We begin with a table of 16 oxygen interstitials, giving the defect formation energy, maximum gap near the Fermi level and maximum shift of a host atom of each as calculated with r2SCAN in the unnamed program.

```
crystal    crystal structure                            defect  defect formation energy (eV)  max. gap near the Fermi level (eV)  max. shift of a host atom (Å)
LiNbO2              P6_3/mmc  O interstitial, cell of 33 atoms                          1.40                               1.428                          0.205
TiPtSn          half-Heusler  O interstitial, cell of 25 atoms                         -0.48                               0.398                          0.214
CsFeS2                  Immm  O interstitial, cell of 33 atoms                         -0.62                               1.111                          0.284
SrTiO3      cubic perovskite  O interstitial, cell of 41 atoms                          4.02                               1.794                          0.312
SrZnSbF               P4/nmm  O interstitial, cell of 33 atoms                         -1.98                               0.684                          0.443
BaSrHf2O6               Cmmm  O interstitial, cell of 31 atoms                          2.82                               2.630                          0.532
ZnSnAsP                   Cc  O interstitial, cell of 33 atoms                         -1.43                               0.824                          0.537
AlIn5Sb6                Pmm2  O interstitial, cell of 25 atoms                         -2.24                               0.383                          0.588
ScGa5N6                   R3  O interstitial, cell of 25 atoms                          0.72                               2.379                          0.614
SiSn3C4                P-43m  O interstitial, cell of 33 atoms                         -0.73                               1.456                          0.624
MgO                rock salt  O interstitial, cell of 55 atoms                          8.77                               5.084                          0.694
Mg2SeS                   R3m  O interstitial, cell of 33 atoms                         -0.63                               2.788                          0.714
FeBO3                   R-3c  O interstitial, cell of 41 atoms                          3.04                               1.674                          0.729
Zn4SiGeO8                I-4  O interstitial, cell of 43 atoms                          2.05                               2.600                          0.764
In2Ge2O7               Fd-3m  O interstitial, cell of 45 atoms                          2.19                               2.310                          0.934
InAu7O4                 C2/m  O interstitial, cell of 37 atoms                         -1.63                               0.525                          1.908
```

As a general tendency, where the defect formation energy is higher, the maximum gap near the Fermi level is larger too. This does not hold for every pair. Although the defect formation energy of the O interstitial in FeBO3 (3.04 eV) is higher than that of the O interstitial in Mg2SeS (-0.63 eV), the maximum gap near the Fermi level of the O interstitial in FeBO3 is smaller: 1.674 eV against 2.788 eV. Taking the 3 crystals that contain tin on their own, we find a mean maximum gap near the Fermi level of 0.893 eV. For the remainder the mean is 1.953 eV. The maximum gap near the Fermi level is largest for the O interstitial in MgO (5.084 eV) and smallest for the O interstitial in AlIn5Sb6 (0.383 eV).

The defects are neutral, and their energies are for atoms exchanged with the pure elements.